# Crystals of space group C222_1: minimum direct gaps

For 9 crystals of space group C222_1, the minimum direct gaps were calculated with LDA using VASP, and the results are collected below. Before these calculations, all structures had been relaxed with r2SCAN. Keep in mind that the mean atomic mass comes straight from the formula, not from the calculations.

```
crystal   minimum direct gap (eV)  mean atomic mass (u)
CO2                          6.85                    15
SiO2                         5.50                    20
SiGeO4                       4.33                    27
GeO2                         3.45                    35
SnSiO4                       2.96                    35
SnO2                         2.13                    50
SnPbF4                       3.07                    67
AlB2Sb3                      0.39                    69
AlGa2Sb3                     0.30                    89
```

The mean atomic mass mostly falls as the minimum direct gap rises. It does not hold for SnPbF4 and SnSiO4. Here the crystal with the larger minimum direct gap, SnPbF4 (3.07 eV against 2.96 eV), is also the one whose mean atomic mass is higher (67 u against 35 u). In the series CO2 6.85 eV, SiO2 5.50 eV, GeO2 3.45 eV, SnO2 2.13 eV, only one element changes, moving down its group, and the minimum direct gap goes down at every step.